Below are calculated values of the density of states near the Fermi level and work function for 9 films that contain platinum. The method is vdW-DF-cx, and the program is SIESTA.

| crystal | crystal structure | film | DOS within 0.2 eV of the Fermi level (states/eV per atom) | work function (eV) |
|---|---|---|---|---|
| PtRu(110) | P4/mmm | 7.6 Å | 1.6 | 5.252 |
| Ni2Pt2Si3Ge(010) | – | 11 Å, Ge at the surface | 0.4 | 4.660 |
| FeCoPt2(110) | – | 8 Å, Co at the surface | 1.2 | 4.936 |
| NiPt(110) | P4/mmm | 9.5 Å | 1.6 | 5.138 |
| FePt(110) | – | 8 Å, Fe at the surface | 1.1 | 4.892 |
| FeNiPt2(110) | – | 8 Å, Ni at the surface | 0.9 | 5.014 |
| AlNi2Pt2Si3(010) | – | 11 Å, Al at the surface | 0.4 | 4.092 |
| NiPtSi2(010) | – | 11 Å, Si at the surface | 0.3 | 4.840 |
| MnFePt2(110) | – | 8 Å, Mn at the surface | 0.8 | 4.644 |

Most crystals with a higher density of states near the Fermi level also have a larger work function. The rule is not strict. The tendency fails for MnFePt2(110) and NiPtSi2(010). Of the two, MnFePt2(110) has the higher density of states near the Fermi level, with 0.8 states/eV per atom against 0.3 states/eV per atom. But the work function of MnFePt2(110) is smaller: 4.644 eV against 4.840 eV. Among the crystals, 3 contain silicon. Their mean density of states near the Fermi level is 0.4 states/eV per atom, against 1.2 states/eV per atom for the rest.